**Computed values of gap between filled and empty levels, outward shift of the neighbours and defect formation energy, selenium vacancies**

This table holds the calculated gap between filled and empty levels, outward shift of the neighbours and defect formation energy of 12 selenium vacancies. The calculations were done in the unnamed code at the r2SCAN+rVV10 level.

```
crystal      crystal structure                                                defect  gap between filled and empty levels (eV)  mean outward shift of neighbours (Å)  defect formation energy (eV)
Zn3Te2Se                 I-4m2                          Se vacancy, cell of 29 atoms                                     1.913                                  0.01                           3.8
Ga2Se3                  I4_1md            Se vacancy (3-fold site), cell of 39 atoms                                     1.860                                  0.05                           1.2
Ge2Sn2Se3S                  Pm            Se vacancy (site 4 of 6), cell of 31 atoms                                     0.734                                 -0.38                           2.4
WSe2                  P6_3/mmc                          Se vacancy, cell of 23 atoms                                     0.645                                 -0.08                           2.4
PtSn2Se3S3                  Cm            Se vacancy (site 1 of 3), cell of 35 atoms                                     0.644                                  0.10                           1.9
Sn2SeS                  Pmn2_1                          Se vacancy, cell of 31 atoms                                     0.625                                 -0.38                           2.4
Zn3Hg2Se5                  R3m            Se vacancy (site 2 of 5), cell of 29 atoms                                     0.571                                 -0.44                           1.4
MgSn2Pb2Se5               Imm2  Se vacancy (next to 4 Pb and 2 Sn), cell of 29 atoms                                     0.507                                 -0.14                           2.3
W4Se7S                      Pm            Se vacancy (site 3 of 7), cell of 23 atoms                                     0.495                                 -0.07                           3.2
GeSnTeSe                    Pm           Se vacancy (next to 3 Ge), cell of 31 atoms                                     0.487                                 -0.10                           2.3
WMoSe2S2                  P3m1            Se vacancy (site 3 of 4), cell of 35 atoms                                     0.449                                 -0.04                           2.8
Mo2TeSeS2                 P3m1            Se vacancy (site 2 of 2), cell of 35 atoms                                     0.000                                 -0.02                           3.1
```

Looking at the gap between filled and empty levels column, the values range from 0.000 eV for the Se vacancy in Mo2TeSeS2 up to 1.913 eV for the Se vacancy in Zn3Te2Se. There is no clear connection between the defect formation energy and the gap between filled and empty levels of these crystals. Among the entries, 6 crystals contain sulfur. Their gap between filled and empty levels averages 0.491 eV, and that of the other crystals 0.997 eV.

All defects here are neutral. Their energies refer to atoms exchanged with the pure elements.